# Maximum gap near the Fermi level and change in volume per atom of point defects in crystals that contain zinc

For 14 point defects in crystals that contain zinc, maximum gap near the Fermi level and change in volume per atom were calculated with PBE using GPAW. The results are tabulated below.

```
crystal,crystal structure,defect,max. gap near the Fermi level (eV),change in volume (%)
Li2ZnSnS4,I-4,"Ga-doped, cell of 32 atoms",2.1,-1.54
ZnS,P6_3mc,4.17% P,1.7,0.10
ZnSe,wurtzite,"16.7% Al, +2% biaxial strain in the (0001) plane",1.1,1.53
Na2ZnSe2,Ibam,25% N,1.0,-9.96
Zn4Te3S,P-43m,12.5% Cu,0.8,-1.86
Li2ZnCdP2,P-4m2,6.25% Pb,0.8,4.41
Zn3CdSe4,Pmm2,"Br-doped, +1.2% biaxial strain in the (100) plane, cell of 32 atoms",0.8,1.49
MgZnSe2,R-3m,"Li-doped, cell of 28 atoms",0.7,0.09
ZnTe,R3m,"25% Cl, +2% biaxial strain in the (111) plane",0.7,-0.86
ZnCd3Te4,P-43m,"Cl-doped, cell of 32 atoms",0.6,0.36
Li2Zn2AsP,R3m,"S-doped, +1.2% biaxial strain in the (0001) plane, cell of 24 atoms",0.6,0.36
ZnCd3Se2S2,Pm,"Ga-doped, cell of 32 atoms",0.6,-0.12
ZnCdTe2,P3m1,25% As,0.4,-5.63
ZnCd2S3,P3m1,16.7% P,0.3,-0.46
```

Of the crystals listed, Li2ZnCdP2 with 6.25% Pb has the largest change in volume per atom (4.41 %) and Na2ZnSe2 with 25% N the smallest change in volume per atom (-9.96 %). In this set, the maximum gap near the Fermi level does not follow the change in volume per atom in any clear way.